Crystals of three elements compared by band gaps

This table covers 9 crystals of three elements. Their band gaps were calculated in VASP 6.6.1 at the HSEsol level. Geometries were relaxed with PBEsol before the runs reported here. Mean atomic masses come from the chemical formulas, not from the calculations.

| crystal | band gap (eV) | mean atomic mass (u) |
|---|---|---|
| MoSeO (P4/nmm) | 0.0 | 63.6 |
| NbSnO4 (P2/c) | 0.0 | 45.9 |
| TiMoN2 (P4/mmm) | 0.0 | 43.0 |
| AlGa3Sb4 (Cm) | 1.0 | 90.4 |
| Sc5BN6 (P3m1) | 2.6 | 26.6 |
| Ta2Mn2O7 (Fd-3m) | 2.9 | 53.1 |
| LaNbO4 (Cmmm) | 3.4 | 49.3 |
| LaScO3 (P2/m) | 4.3 | 46.4 |
| ZrTiO4 (P2_1/m) | 5.0 | 33.8 |

Comparing band gap with mean atomic mass across the table reveals no clear pattern.